For 6 crystals of space group Pmmm that contain sulfur, the table lists lattice parameter b, lattice parameter c, mean nearest-neighbour distance and Young's modulus. These are calculated values, obtained with PBEsol in VASP.

| crystal | b (Å) | c (Å) | mean nearest-neighbour distance (Å) | Young's modulus (GPa) |
|---|---|---|---|---|
| Ge4TeSe2S | 5.632 | 7.893 | 2.75 | 113.15 |
| Sn4TeSe2S | 6.023 | 8.420 | 2.94 | 65.10 |
| Pb4SeS3 | 5.954 | 8.423 | 2.96 | 81.60 |
| Pb4Se3S | 6.059 | 8.564 | 3.01 | 77.74 |
| Pb4TeSe2S | 6.179 | 8.671 | 3.02 | 73.16 |
| Pb4Te2SeS | 6.250 | 8.838 | 3.10 | 71.53 |

Broadly, the larger the lattice parameter b, the lower the Young's modulus, though the rule is not strict. Pb4TeSe2S goes against this: its lattice parameter b is larger than that of Sn4TeSe2S (6.179 Å against 6.023 Å), yet its Young's modulus is higher (73.16 GPa against 65.10 GPa).

Whether all of these crystals can be made is not something calculations like these can settle. Some of them exist only on paper.